Each row gives the elastic constant C44, bulk modulus, elastic constant C11 and volume per atom of one of 10 crystals of three elements, as calculated with PET-OMat-S in UPET.

| crystal | structure | C44 (GPa) | bulk modulus (GPa) | C11 (GPa) | volume per atom (Å³) |
|---|---|---|---|---|---|
| Ga5B2N7 | R3m | 94.56 | 197.52 | 234.5 | 10.1 |
| CrMoC2 | P4/mmm | 95.49 | 246.53 | 402.2 | 9.7 |
| In2CuAu | P-3m1 | 25.84 | 68.16 | 76.4 | 21.3 |
| Fe2Co3Pd3 | P4mm | 104.44 | 133.42 | 186.5 | 12.9 |
| LiZrTa | P6_3/mmc | 34.47 | 91.84 | 132.5 | 18.0 |
| Al5NiRu | R3m | 31.73 | 111.75 | 162.3 | 14.7 |
| Sc3Ta3Cd2 | P-4m2 | 51.14 | 93.97 | 123.5 | 20.2 |
| Fe3Ge2Pb | P6/mmm | 56.52 | 111.27 | 198.6 | 15.9 |
| Hf2Ni3S2 | R-3m | 52.68 | 135.56 | 189.3 | 14.7 |
| Fe4Co3Ni | Im-3m | 117.28 | 167.43 | 175.8 | 11.5 |

Elastic constant C11 ranges from 76.4 GPa for In2CuAu to 402.2 GPa for CrMoC2. As a rule, a higher elastic constant C11 goes with a higher bulk modulus, though not in every case. Fe3Ge2Pb goes against this: its elastic constant C11 is higher than that of Fe4Co3Ni (198.6 GPa against 175.8 GPa), yet its bulk modulus is lower (111.27 GPa against 167.43 GPa).